Crystals of four elements compared by densities of states near the Fermi level

Calculations with r2SCAN in VASP supplied the densities of states near the Fermi level for the 11 crystals of four elements listed here. All structures entered the calculations already relaxed, the relaxation having been done with PBE+D3(BJ). The mean atomic mass in the table is not a result of the calculations. It follows directly from the chemical formula.

```json
[
  {"crystal": "TiTaTeS3 (P3m1)", "mean atomic mass (u)": 75.43, "DOS within 0.2 eV of the Fermi level (states/eV per atom)": 0.61},
  {"crystal": "VWAs2Cl2 (P-6m2)", "mean atomic mass (u)": 75.92, "DOS within 0.2 eV of the Fermi level (states/eV per atom)": 0.56},
  {"crystal": "Zr2TeSeS2 (P3m1)", "mean atomic mass (u)": 75.52, "DOS within 0.2 eV of the Fermi level (states/eV per atom)": 0.44},
  {"crystal": "TaWTeS3 (P3m1)", "mean atomic mass (u)": 98.09, "DOS within 0.2 eV of the Fermi level (states/eV per atom)": 0.41},
  {"crystal": "TaSnSe2S2 (P-6m2)", "mean atomic mass (u)": 86.95, "DOS within 0.2 eV of the Fermi level (states/eV per atom)": 0.38},
  {"crystal": "HfNbPtSe6 (P3m1)", "mean atomic mass (u)": 104.48, "DOS within 0.2 eV of the Fermi level (states/eV per atom)": 0.30},
  {"crystal": "VWSe2S2 (P-6m2)", "mean atomic mass (u)": 76.14, "DOS within 0.2 eV of the Fermi level (states/eV per atom)": 0.26},
  {"crystal": "NbSn2Se3S3 (P3m1)", "mean atomic mass (u)": 73.71, "DOS within 0.2 eV of the Fermi level (states/eV per atom)": 0.24},
  {"crystal": "LiVBrN (P-6m2)", "mean atomic mass (u)": 37.95, "DOS within 0.2 eV of the Fermi level (states/eV per atom)": 0.21},
  {"crystal": "AlSbPN (P3m1)", "mean atomic mass (u)": 48.43, "DOS within 0.2 eV of the Fermi level (states/eV per atom)": 0.14},
  {"crystal": "Ga2Sb2Te3Se3 (Cm)", "mean atomic mass (u)": 100.27, "DOS within 0.2 eV of the Fermi level (states/eV per atom)": 0.12}
]
```

The mean atomic mass does not appear to follow the density of states near the Fermi level in any recognisable way here. Averaged over the 3 crystals that contain tantalum, the density of states near the Fermi level is 0.47 states/eV per atom. For the remainder, the average is 0.28 states/eV per atom. The density of states near the Fermi level ranges from 0.12 states/eV per atom for Ga2Sb2Te3Se3 to 0.61 states/eV per atom for TiTaTeS3.